This table summarises the elastic constant C11, elastic constant C12, minimum optical phonon frequency and volume per atom of 6 crystals of space group Pm-3m that contain silicon. The values are not measured but were calculated with PBEsol in VASP 6.6.1.

\begin{tabular}{lrrrr}
\hline
crystal & C11 (GPa) & C12 (GPa) & min. optical phonon at Γ (cm⁻¹) & volume per atom (Å³) \\
\hline
AlFe3Si & 344.33 & 15 & -108 & 14.046 \\
Sr3SiO & 111.58 & 23 & 70 & 24.926 \\
MgNi3Si & 297.67 & 24 & -158 & 14.604 \\
Ca3SiO & 139.42 & 28 & 133 & 20.201 \\
Cd3SiO & 108.33 & 68 & -85 & 18.583 \\
Hf3SiN4 & 520.92 & 113 & -392 & 11.213 \\
\hline
\end{tabular}

At the extremes of the table are Sr3SiO, whose volume per atom of 24.926 Å³ is the largest volume per atom listed, and Hf3SiN4, whose volume per atom of 11.213 Å³ is the smallest volume per atom. A larger volume per atom is, for the most part, accompanied by a higher minimum optical phonon frequency.

Sr3SiO departs from this tendency. Its volume per atom is larger than that of Ca3SiO (24.926 Å³ against 20.201 Å³), yet its minimum optical phonon frequency is lower (70 cm⁻¹ against 133 cm⁻¹). Separating out the 3 crystals that contain oxygen gives a mean volume per atom of 21.237 Å³ for this group and 13.288 Å³ for the others.

A negative phonon frequency in the table stands for an imaginary one. It follows that the corresponding structure is not stable in this form.